For 11 crystals of three elements I calculated the maximum zone-centre phonon frequency without LO shift and volume per atom with LDA, running the calculations in VASP 6.6.1. The table lists the results. The mean atomic mass is not a result of the calculations. It follows directly from each formula.

| crystal | structure | max. phonon at Γ, no LO shift (cm⁻¹) | mean atomic mass (u) | volume per atom (Å³) |
|---|---|---|---|---|
| ScBN2 | R-3m | 748.9 | 21 | 8.07 |
| AlBAs2 | P-6m2 | 580.4 | 47 | 21.33 |
| ScTlO2 | R-3m | 519.3 | 70 | 13.87 |
| Si2GeSn | Pmm2 | 451.6 | 62 | 23.44 |
| TiTaGe2 | Amm2 | 320.8 | 94 | 15.87 |
| Mg2IBr3 | P-6m2 | 297.9 | 69 | 31.18 |
| GaInAs2 | R3m | 252.8 | 84 | 24.78 |
| InPt2As | Pmn2_1 | 245.7 | 145 | 17.45 |
| NaMg2Zn2 | I4/mmm | 236.2 | 40 | 20.55 |
| TaNbBi2 | Imm2 | 220.1 | 173 | 21.96 |
| BaPb2Bi2 | P-3m1 | 86.0 | 194 | 36.54 |

The maximum zone-centre phonon frequency without LO shift is highest for ScBN2, at 748.9 cm⁻¹, and lowest for BaPb2Bi2, at 86.0 cm⁻¹. The mean atomic mass and the maximum zone-centre phonon frequency without LO shift tend to run against each other: where the mean atomic mass is higher, the maximum zone-centre phonon frequency without LO shift is mostly lower. This does not hold for ScTlO2 and NaMg2Zn2: ScTlO2 has the higher mean atomic mass of the two, 70 u against 40 u, and still the higher maximum zone-centre phonon frequency without LO shift, 519.3 cm⁻¹ against 236.2 cm⁻¹.